## Crystals of four elements: degree of spin polarisation near the Fermi level and density of states near the Fermi level

We calculate the degree of spin polarisation near the Fermi level and density of states near the Fermi level of 10 crystals of four elements with r2SCAN, running VASP 6.6.1, and collect the results in this table. The calculations start from structures already relaxed with PBE. The mean atomic mass does not come from the calculations. It follows directly from the formula.

| crystal | structure | mean atomic mass (u) | degree of spin polarisation (%) | DOS within 0.2 eV of the Fermi level (states/eV per atom) |
|---|---|---|---|---|
| CoNi2Ir3Si3 | P3m1 | 93.03 | 31.3 | 0.62 |
| ZnCuPb2O6 | R3 | 63.93 | 87.1 | 0.61 |
| ZrTiCoSi2 | I-4m2 | 50.84 | 52.3 | 0.57 |
| ZrTiNbO6 | P3m1 | 36.44 | 100.0 | 0.49 |
| La2AlRuO6 | I4/m | 50.19 | 99.7 | 0.38 |
| LaTiTeO2 | P4/mmm | 69.28 | 60.6 | 0.36 |
| La2MnAlO6 | R-3 | 45.57 | 100.0 | 0.30 |
| Ba2ZrVO6 | P4/mmm | 51.28 | 100.0 | 0.21 |
| Sr2RuPbO6 | I4/m | 57.95 | 10.8 | 0.18 |
| Ba2TiRuO6 | P4/mmm | 51.96 | 83.2 | 0.14 |

Crystals with a higher degree of spin polarisation near the Fermi level mostly have a lower mean atomic mass. Compare ZnCuPb2O6 with ZrTiCoSi2: ZnCuPb2O6 has a higher degree of spin polarisation near the Fermi level (87.1 % against 52.3 %), and still its mean atomic mass is higher (63.93 u against 50.84 u).